Crystals that contain arsenic: Debye temperature, maximum zone-centre phonon frequency without LO shift, volume per atom and Poisson's ratio

The values below are calculated with PET-MAD-S 1.6 in UPET and cover the Debye temperature, maximum zone-centre phonon frequency without LO shift, volume per atom and Poisson's ratio of 14 crystals that contain arsenic.

```
crystal,structure,elastic Debye temperature (K),"max. phonon at Γ, no LO shift (cm⁻¹)",volume per atom (Å³),Poisson's ratio
Ba2AuPtAs2,P-6m2,208,152,26.7,0.28
InAs,zinc blende,225,206,28.4,0.31
Ga5Sb4As,I-4m2,265,247,27.6,0.24
NaCuAs,P6_3/mmc,243,270,20.5,0.33
AlInBiAs,P3m1,214,342,30.3,0.30
GaIn2AsP2,Cm,303,345,24.6,0.27
Al2In2BiAs3,Pm,248,349,27.8,0.28
Ga4SbAs2P,P3m1,320,351,23.6,0.24
AlAs,zinc blende,384,353,22.9,0.25
ZnAlAsS,R3m,372,403,21.4,0.27
NaAsF4,Cmmm,338,460,14.1,0.32
In6AsN5,Cm,331,578,17.3,0.33
InB5Sb4As2,P3m1,396,639,18.7,0.23
InBAsP,P3m1,383,687,19.3,0.26
```

Crystals with a higher Debye temperature tend to have a higher maximum zone-centre phonon frequency without LO shift as well, although the trend is not strict. Compared with In6AsN5, AlAs has a higher Debye temperature (384 K against 331 K) but a lower maximum zone-centre phonon frequency without LO shift (353 cm⁻¹ against 578 cm⁻¹), contrary to the trend. The highest Debye temperature belongs to InB5Sb4As2, with 396 K. At the other end, the Debye temperature of Ba2AuPtAs2 is lowest, with 208 K.